# Data for sheets that contain selenium: mean nearest-neighbour distance, layer spacing and energy above the bulk

The 10 sheets that contain selenium below are listed with their mean nearest-neighbour distance, layer spacing and energy above the bulk, computed by MACE-MPA-0+D3(BJ) in MACE.

| crystal | form | mean nearest-neighbour distance (Å) | layer spacing (Å) | energy above the bulk (J/m²) |
|---|---|---|---|---|
| ZrHf2Se2S4 | 2 layers | 2.57 | 5.80 | 0.44 |
| Zr2Se3S | 3 layers | 2.62 | 6.04 | 0.45 |
| Sn4Se3S5 | 2 layers | 2.61 | 5.80 | 0.37 |
| Sb4Se3S3 | 2 layers | 2.62 | 5.90 | 0.55 |
| InSb2Se4Br | 2 layers | 2.69 | 5.96 | 0.47 |
| Ga4TeSeS2 | 2 layers | 2.44 | 7.99 | 0.33 |
| ZnSnSe2 | 2 layers | 2.55 | 7.83 | 0.41 |
| ScBiTeSe2 | 2 layers | 2.83 | 9.63 | 0.50 |
| Cd2AsPSe6 | 2 layers | 2.39 | 6.71 | 0.35 |
| GaSe | 4 layers | 2.45 | 8.04 | 0.34 |

A larger mean nearest-neighbour distance mostly goes with a higher energy above the bulk in these crystals. An exception is InSb2Se4Br: its mean nearest-neighbour distance is larger than that of Sb4Se3S3 (2.69 Å against 2.62 Å), yet its energy above the bulk is lower (0.47 J/m² against 0.55 J/m²).